In the following table you will find 6 crystals that contain silicon together with their elastic constant C12, elastic constant C33 and Poisson's ratio. All of these numbers were calculated with optB88-vdW in CP2K.

```
crystal            C12 (GPa)  C33 (GPa)  Poisson's ratio
ZrSiS (P4/nmm)          72.1     212.98            0.222
SiS2 (CdI2 type)        44.3      40.27            0.225
SiSeS (P3m1)            41.5      37.14            0.235
SiSe2 (CdI2 type)       35.1      33.91            0.240
SiO2 (CdI2 type)       117.2      60.28            0.269
AuSi (NiAs type)        88.7     186.51            0.428
```

- As a tendency, the elastic constant C33 and the elastic constant C12 rise together in this table.
- The tendency does not hold for ZrSiS and SiO2. The elastic constant C33 of ZrSiS is 212.98 GPa and that of SiO2 is 60.28 GPa, but the elastic constant C12 of ZrSiS, 72.1 GPa, is lower than the 117.2 GPa of SiO2.
- The series SiO2 60.28 GPa, SiS2 40.27 GPa, SiSe2 33.91 GPa differs in a single element, taken from successive rows of one group, and the elastic constant C33 shrinks from each member to the next.